## Mean nearest-neighbour distance, density of states near the Fermi level and surface energy across films that contain titanium

For 9 films that contain titanium, mean nearest-neighbour distance, density of states near the Fermi level and surface energy were calculated with r2SCAN, using the unnamed plane-wave code. The results are tabulated below.

| crystal | crystal structure | film | mean nearest-neighbour distance (Å) | DOS within 0.2 eV of the Fermi level (states/eV per atom) | surface energy (J/m²) |
|---|---|---|---|---|---|
| Hf3TiC2N2(110) | P4mm | 9.1 Å | 2.1497 | 0.2 | 1.575 |
| HfTi5N6(100) | C2/m | 19.4 Å | 2.0973 | 0.4 | 1.804 |
| TiNbCN(010) | C2/m | 6.1 Å | 2.0438 | 0.4 | 3.057 |
| TiV2C2(11-20) | R-3m | 5.9 Å | 1.9541 | 0.6 | 3.436 |
| Zr3TiN2(010) | Amm2 | 7.7 Å | 2.1654 | 0.7 | 2.304 |
| ZrTiSi4(010) | Amm2 | 5.4 Å | 2.5021 | 0.7 | 2.124 |
| TiCu(100) | P4/nmm | 9.4 Å | 2.5409 | 0.8 | 2.259 |
| Ti5Nb(010) | Cm | 8.5 Å | 2.7345 | 1.1 | 2.050 |
| TiW(010) | Cmmm | 4.5 Å | 2.6131 | 1.8 | 2.669 |

Ti5Nb(010) has the largest mean nearest-neighbour distance, 2.7345 Å. TiV2C2(11-20) has the smallest, 1.9541 Å. As a rule, the density of states near the Fermi level is higher in crystals whose mean nearest-neighbour distance is larger. Hf3TiC2N2(110) and TiV2C2(11-20) break the pattern. Mean nearest-neighbour distance: 2.1497 Å for Hf3TiC2N2(110), 1.9541 Å for TiV2C2(11-20). Density of states near the Fermi level: 0.2 states/eV per atom for Hf3TiC2N2(110), 0.6 states/eV per atom for TiV2C2(11-20), so the density of states near the Fermi level of Hf3TiC2N2(110) is lower.